# Films that contain gallium: calculated electron affinity, minimum direct gap and ionisation energy

The following table summarizes the electron affinity, minimum direct gap and ionisation energy of 16 films that contain gallium, as calculated with VASP 6.6.1 at the PBE level. All calculations were performed on geometries previously relaxed with PBEsol.

| crystal | crystal structure | film | electron affinity (eV) | minimum direct gap (eV) | ionisation energy (eV) |
|---|---|---|---|---|---|
| Al3GaO6(11-20) | R-3 | 9.7 Å | 4.183 | 3.16 | 7.35 |
| Ga2O3(100) | C2/m | 11.9 Å | 4.776 | 2.25 | 7.02 |
| InGaZnO4(11-20) | R3m | 8.3 Å | 4.605 | 1.58 | 6.04 |
| GaInS3(010) | Cc | 13.3 Å | 4.365 | 1.59 | 5.95 |
| GaAlN2(010) | Pmc2_1 | 10.9 Å | 3.532 | 2.38 | 5.81 |
| GaCuSe2(110) | I-42d | 4.0 Å | 3.669 | 1.88 | 5.55 |
| GaIn3N4(10-10) | – | 12 Å, Ga at the surface | 5.024 | 0.36 | 5.38 |
| Ga2Se3(010) | Cc | 17.5 Å | 4.035 | 1.31 | 5.34 |
| Li2AlGaO4(010) | C2/m | 4.3 Å | 3.287 | 2.03 | 5.32 |
| GaP(110) | zinc blende | 17.3 Å | 4.228 | 1.72 | 5.28 |
| GaInSb2(11-20) | P3m1 | 4.4 Å | 3.737 | 1.28 | 5.01 |
| GaAs(10-10) | wurtzite | 13.9 Å | 4.013 | 0.83 | 4.84 |
| AlGa2In3As3P3(010) | Cm | 18.3 Å | 4.002 | 0.88 | 4.83 |
| Al2GaInN4(100) | I-4 | 6.8 Å | 4.528 | 0.46 | 4.72 |
| Ga3Sb2As(11-20) | P3m1 | 8.5 Å | 3.948 | 0.92 | 4.62 |
| ScAlGaN3(110) | I4mm | 6.5 Å | 2.622 | 1.48 | 4.11 |

The minimum direct gap ranges from 0.36 eV for GaIn3N4(10-10) to 3.16 eV for Al3GaO6(11-20). Crystals with a higher ionisation energy tend to have a larger minimum direct gap as well. This tendency does not hold for GaIn3N4(10-10) and ScAlGaN3(110). Although GaIn3N4(10-10) has the higher ionisation energy of the two (5.38 eV against 4.11 eV), its minimum direct gap, 0.36 eV, is smaller than that of ScAlGaN3(110), 1.48 eV. A further exception is found for InGaZnO4(11-20) and Li2AlGaO4(010). Although the ionisation energy of InGaZnO4(11-20) is higher (6.04 eV against 5.32 eV), its minimum direct gap is smaller (1.58 eV against 2.03 eV). When the crystals are grouped, the 4 that contain oxygen show a mean minimum direct gap of 2.25 eV, while the remainder show 1.26 eV.